# Calculated lattice parameter a, shear modulus, effective electron mass and elastic constant C33 for crystals of space group P3m1 that contain sulfur

This table holds calculated values of lattice parameter a, shear modulus, effective electron mass and elastic constant C33 for 8 crystals of space group P3m1 that contain sulfur. The calculations used PBE and were run in VASP.

| crystal | a (Å) | shear modulus (GPa) | electron mass (mₑ) | C33 (GPa) |
|---|---|---|---|---|
| Zn6Te2Se3S | 4.132 | 25.39 | 0.1 | 100.80 |
| Mg3HgS4 | 4.100 | 18.07 | 0.2 | 81.92 |
| Mg2ZnCdS4 | 4.030 | 20.42 | 0.2 | 97.07 |
| Zn3HgS4 | 3.928 | 26.31 | 0.1 | 125.83 |
| Zn5CdSe2S4 | 3.969 | 27.22 | 0.1 | 119.16 |
| Mg4Te2SeS | 4.366 | 13.82 | 0.2 | 62.27 |
| Be2Hg2SeS3 | 3.848 | 24.42 | 0.1 | 149.48 |
| Mg2Hg2SeS3 | 4.191 | 16.55 | 0.1 | 80.15 |

At the top of the shear modulus range stands Zn5CdSe2S4 with 27.22 GPa. At the bottom stands Mg4Te2SeS with 13.82 GPa. The table shows a tendency for the elastic constant C33 to rise along with the shear modulus. An exception appears between Zn5CdSe2S4 (shear modulus 27.22 GPa, elastic constant C33 119.16 GPa) and Be2Hg2SeS3 (shear modulus 24.42 GPa, elastic constant C33 149.48 GPa). The shear modulus is higher for Zn5CdSe2S4, but its elastic constant C33 is lower. The mean shear modulus is 17.21 GPa for the 4 crystals that contain magnesium and 25.84 GPa for the remaining ones.